### Calculated values of density of states near the Fermi level, volume per atom, formation energy and density for crystals of space group Pmm2

This table gives the density of states near the Fermi level, volume per atom, formation energy and density of 11 crystals of space group Pmm2. All values were calculated with PBE using SIESTA.

```json
[
  {"crystal": "PtIrW2", "DOS within 0.2 eV of the Fermi level (states/eV per atom)": 0.505, "volume per atom (Å³)": 15.3, "formation energy (eV/atom)": -0.2820, "density (g/cm³)": 20.45},
  {"crystal": "AgIrWMo", "DOS within 0.2 eV of the Fermi level (states/eV per atom)": 0.709, "volume per atom (Å³)": 15.7, "formation energy (eV/atom)": 0.2059, "density (g/cm³)": 15.38},
  {"crystal": "Zn3Ga2Pt3", "DOS within 0.2 eV of the Fermi level (states/eV per atom)": 0.421, "volume per atom (Å³)": 15.2, "formation energy (eV/atom)": -0.4041, "density (g/cm³)": 12.59},
  {"crystal": "CoNi2Pt", "DOS within 0.2 eV of the Fermi level (states/eV per atom)": 1.384, "volume per atom (Å³)": 12.4, "formation energy (eV/atom)": -0.0223, "density (g/cm³)": 12.48},
  {"crystal": "Ag3Hg3Sn2", "DOS within 0.2 eV of the Fermi level (states/eV per atom)": 0.354, "volume per atom (Å³)": 21.9, "formation energy (eV/atom)": -0.0330, "density (g/cm³)": 11.01},
  {"crystal": "Ti2Ta2CN3", "DOS within 0.2 eV of the Fermi level (states/eV per atom)": 0.397, "volume per atom (Å³)": 10.4, "formation energy (eV/atom)": -1.4167, "density (g/cm³)": 10.20},
  {"crystal": "Ni3Ag3Sn2", "DOS within 0.2 eV of the Fermi level (states/eV per atom)": 0.642, "volume per atom (Å³)": 16.3, "formation energy (eV/atom)": 0.1007, "density (g/cm³)": 9.37},
  {"crystal": "Cu3BiP", "DOS within 0.2 eV of the Fermi level (states/eV per atom)": 0.372, "volume per atom (Å³)": 18.6, "formation energy (eV/atom)": 0.2309, "density (g/cm³)": 7.67},
  {"crystal": "Ti2Mo2CN3", "DOS within 0.2 eV of the Fermi level (states/eV per atom)": 0.568, "volume per atom (Å³)": 10.0, "formation energy (eV/atom)": -1.0176, "density (g/cm³)": 7.06},
  {"crystal": "V3Al2Mo3", "DOS within 0.2 eV of the Fermi level (states/eV per atom)": 1.009, "volume per atom (Å³)": 14.8, "formation energy (eV/atom)": -0.1230, "density (g/cm³)": 6.93},
  {"crystal": "Ti3Zn", "DOS within 0.2 eV of the Fermi level (states/eV per atom)": 1.084, "volume per atom (Å³)": 16.5, "formation energy (eV/atom)": -0.0819, "density (g/cm³)": 5.27}
]
```

In general, the volume per atom is larger where the formation energy is higher, though not in every case. For AgIrWMo and Ag3Hg3Sn2, the trend is reversed: AgIrWMo has the higher formation energy of the two (0.2059 eV/atom and −0.0330 eV/atom), but the volume per atom of AgIrWMo (15.7 Å³) is smaller than that of Ag3Hg3Sn2 (21.9 Å³). I also find the tendency broken for CoNi2Pt and PtIrW2. Here CoNi2Pt has a formation energy of −0.0223 eV/atom and PtIrW2 one of −0.2820 eV/atom, so the formation energy of CoNi2Pt is higher, but the volume per atom of CoNi2Pt is smaller, at 12.4 Å³ against 15.3 Å³.